### Table of band gap and energy above the bulk for sheets that contain gold

This table gathers calculated band gap and energy above the bulk for 10 sheets that contain gold. The calculations were done in VASP 6.6.1 with PBE+D3(BJ).

| crystal | form | band gap (eV) | energy above the bulk (J/m²) |
|---|---|---|---|
| ScAuSeS | 2 layers | 0.000 | 0.44 |
| Au2WS4 | single layer | 1.138 | 0.36 |
| AuSbS2 | 3 layers | 0.000 | 0.67 |
| AuSe | 2 layers | 0.000 | 0.52 |
| InAuSe2 | 3 layers | 0.000 | 0.38 |
| AlAuSe2 | 4 layers | 0.413 | 0.42 |
| AuBr | 2 layers | 1.681 | 0.31 |
| AuBiAsCl | single layer | 0.000 | 0.50 |
| AuBiAsBr | 2 layers | 0.000 | 0.46 |
| AuAsP2Se7 | 2 layers | 0.160 | 0.37 |

The highest energy above the bulk belongs to AuSbS2 (0.67 J/m²). The lowest energy above the bulk belongs to AuBr (0.31 J/m²). Crystals with a larger band gap mostly have a lower energy above the bulk. AlAuSe2 and InAuSe2 go against this. Although AlAuSe2 has the larger band gap of the two, 0.413 eV against 0.000 eV, its energy above the bulk is higher, 0.42 J/m² against 0.38 J/m².